Listed are 11 crystals of space group Immm that contain nitrogen and their band gaps. The calculations used PBE and were carried out in FLEUR MaX-R8.1. The structures come from an earlier relaxation with PBEsol. No calculation lies behind the mean atomic mass. It follows directly from the formula.

```
crystal,mean atomic mass (u),band gap (eV)
Sc2ZrN3,37.19,0.000
HfTi2N3,52.71,0.000
TaNb2N3,68.13,0.000
ZrTi4N5,35.27,0.000
Zr4NbN5,52.78,0.000
Sc2BN3,23.79,0.281
Sc2AlN3,26.49,0.489
Sc2GaN3,33.61,0.866
Sc2InN3,41.13,1.151
YSc2In2N5,47.85,1.220
Y2InN3,55.78,1.274
```

One element is exchanged down its group, and the band gap goes up with each exchange: Sc2BN3 0.281 eV, Sc2AlN3 0.489 eV, Sc2GaN3 0.866 eV, Sc2InN3 1.151 eV. The band gap does not follow the mean atomic mass in any consistent way here. Of the crystals listed, 3 contain indium. Their mean band gap is 1.215 eV, while the remaining crystals average 0.205 eV.

PBE usually gives band gaps that are smaller than those measured.